# Change in volume per atom and distance to the site's neighbours across point defects in crystals that contain lead

What follows are the calculated change in volume per atom and distance to the site's neighbours of 8 point defects in crystals that contain lead. The method was PBEsol, and the program was VASP.

| crystal | crystal structure | defect | change in volume (%) | mean distance to neighbours (Å) |
|---|---|---|---|---|
| ZrTi2Pb3O9 | P4mm | Sb-doped, cell of 30 atoms | 0.230 | 2.1939 |
| Ni3Pb2S2 | R-3m | Zn-doped, cell of 28 atoms | 1.790 | 2.2480 |
| Si3Pb | R3m | Al-doped, cell of 28 atoms | 0.239 | 2.5641 |
| Zr2TiPb3O9 | Pm | 5.56% P | 5.570 | 2.7287 |
| Ni3Pb2Se2 | R-3m | 25% Ga | -4.324 | 2.8089 |
| PbSnS2 | R-3m | As-doped, cell of 28 atoms | 0.742 | 2.8857 |
| Ba2TiPbO6 | Fm-3m | Rb-doped, cell of 30 atoms | 0.248 | 2.9699 |
| CdPbTeS | R3m | Bi-doped, cell of 28 atoms | 0.079 | 3.0113 |

Sorting the crystals by change in volume per atom does not sort them by distance to the site's neighbours in any recognisable way.